Calculated band gap on the k-point mesh, maximum atomic spin moment and volume per atom for crystals of space group Fd-3m

The values of band gap on the k-point mesh, maximum atomic spin moment and volume per atom shown here for 6 crystals of space group Fd-3m come from PBE+U calculations carried out in VASP. A gap below 0.1 eV counts as zero.

| crystal | gap on the k-point mesh (eV) | max. spin moment of an atom (μB) | volume per atom (Å³) |
|---|---|---|---|
| Mn2In2O7 | 1.23 | 3.2 | 10.95 |
| VInO2 | 0.00 | 2.0 | 13.50 |
| Zn2Ni2OF6 | 2.57 | 1.8 | 11.36 |
| CsMn2F6 | 0.00 | 4.4 | 17.35 |
| Fe2Ir2O7 | 0.00 | 4.2 | 10.80 |
| LiCoO2 | 2.39 | 0.0 | 8.13 |

The maximum atomic spin moment ranges from 0.0 μB for LiCoO2 up to 4.4 μB for CsMn2F6. The maximum atomic spin moment and the band gap on the k-point mesh run roughly against each other in this table, in that a larger maximum atomic spin moment usually comes with a smaller band gap on the k-point mesh. This does not hold for Mn2In2O7 and VInO2. The maximum atomic spin moment of Mn2In2O7 is larger (3.2 μB against 2.0 μB), but its band gap on the k-point mesh of 1.23 eV is larger than the 0.00 eV of VInO2.